Listed below are 8 crystals that contain iodine with their band gaps, calculated in Elk at the LDA level. Before these calculations, all structures had been relaxed with PBE. The mean atomic mass is taken from the formula, not calculated.

| crystal | structure | band gap (eV) | mean atomic mass (u) |
|---|---|---|---|
| Cs3IBr2 | P-6m2 | 3.4 | 114.2 |
| Ba2I2O | Ibam | 3.0 | 108.9 |
| MgZnIN | R3m | 0.0 | 57.6 |
| Ag2IBr | P4/mmm | 0.0 | 105.6 |
| K2IBr | P4/mmm | 2.8 | 71.2 |
| CsSnI2Cl | Pmmm | 1.6 | 108.2 |
| CaAg2IN | P4/mmm | 0.0 | 79.3 |
| K2CaIN | P4/mmm | 0.0 | 51.8 |

As a tendency, the crystals with the larger band gaps also have the higher mean atomic masses. The tendency does not hold for K2IBr compared with Ag2IBr. Although the band gap of K2IBr is larger, at 2.8 eV against 0.0 eV, its mean atomic mass of 71.2 u is lower than the 105.6 u of Ag2IBr. A mean band gap of 0.0 eV is found for the 3 crystals that contain nitrogen, compared with 2.2 eV for the rest.